Calculated surface energy and mean nearest-neighbour distance of films with (001) faces

Listed below are 10 films with (001) faces with their surface energy and mean nearest-neighbour distance. All values were computed with PET-OMat-S using UPET.

```
crystal	crystal structure	film	surface energy (J/m²)	mean nearest-neighbour distance (Å)
PbS(001)	rock salt	18.0 Å	0.15	2.79
MnP(001)	Pnma	8.7 Å	1.87	2.28
W2MoSi4Ge2(001)	C2	20.1 Å	1.21	2.54
Mn2Fe3(001)	Immm	12.5 Å	2.73	2.44
CoCu(001)	P2/m	6.1 Å	1.76	2.44
TiN(001)	rock salt	16.8 Å	1.11	2.09
NiGe(001)	Pnma	5.8 Å	1.18	2.35
CdSb(001)	Pbca	4.4 Å	0.25	2.78
YBi(001)	rock salt	9.4 Å	0.48	3.11
MnB(001)	Pnma	4.1 Å	3.10	1.90
```

Crystals with a larger mean nearest-neighbour distance tend to have a lower surface energy. Compare Mn2Fe3(001) and TiN(001). The mean nearest-neighbour distance is larger for Mn2Fe3(001) (2.44 Å) than for TiN(001) (2.09 Å), while the surface energy is higher for Mn2Fe3(001) (2.73 J/m²) than for TiN(001) (1.11 J/m²). MnB(001) shows the highest surface energy of the set, 3.10 J/m², and PbS(001) the lowest, 0.15 J/m². For the 3 entries that contain manganese, the mean surface energy comes to 2.57 J/m². For the rest it is 0.88 J/m².